**Calculated band gaps, crystals of space group R3m that contain selenium**

Runs in Quantum ESPRESSO with LDA gave the band gaps of the 6 crystals of space group R3m that contain selenium listed in the table. Before these runs, the structures had been relaxed using r2SCAN+D3(BJ). The column for mean atomic mass came from the chemical formula alone, not from any calculation.

```
crystal,band gap (eV),mean atomic mass (u)
WSe2,0.97,114
NaGaTeSe,0.00,75
ScSbTe2Se,0.81,100
In2Se3,0.00,93
TaSeS,0.00,97
GaInTeSe,0.26,98
```

In most cases, a crystal with a higher mean atomic mass also showed a larger band gap.